# Selected crystals with the zinc-blende structure: calculated lattice parameter a, band gap and density

The table lists the lattice parameter a, band gap and density of 13 crystals with the zinc-blende structure, calculated with revPBE in Quantum ESPRESSO 7.5. The mean atomic mass is not a calculated result. It follows from the chemical formula.

| crystal | mean atomic mass (u) | a (Å) | band gap (eV) | density (g/cm³) |
|---|---|---|---|---|
| InAs | 95 | 6.23 | 0.00 | 5.20 |
| InP | 73 | 6.00 | 0.43 | 4.49 |
| MgS | 28 | 5.74 | 3.43 | 1.98 |
| SiGe | 50 | 5.62 | 0.69 | 3.77 |
| GaP | 50 | 5.54 | 1.51 | 3.93 |
| CoSi | 44 | 5.11 | 0.00 | 4.34 |
| SnC | 65 | 5.10 | 0.64 | 6.53 |
| HfC | 95 | 5.08 | 0.39 | 9.64 |
| BeS | 21 | 4.91 | 3.29 | 2.30 |
| ZnO | 41 | 4.65 | 0.73 | 5.36 |
| GeC | 42 | 4.63 | 1.71 | 5.67 |
| SiC | 20 | 4.38 | 1.43 | 3.16 |
| BN | 12 | 3.63 | 4.53 | 3.44 |

No crystal in the table exceeds InAs in lattice parameter a (6.23 Å), and none falls below BN (3.63 Å). A higher mean atomic mass mostly goes with a larger lattice parameter a in these crystals. The trend does not hold for HfC relative to MgS: mean atomic mass 95 u against 28 u, lattice parameter a 5.08 Å against 5.74 Å. The crystal with the higher mean atomic mass thus has the smaller lattice parameter a. The lattice parameter a increases steadily down the group: SiC 4.38 Å, GeC 4.63 Å, SnC 5.10 Å.

revPBE usually gives band gaps smaller than those measured. With revPBE, volumes tend to come out slightly too large, and densities slightly too low.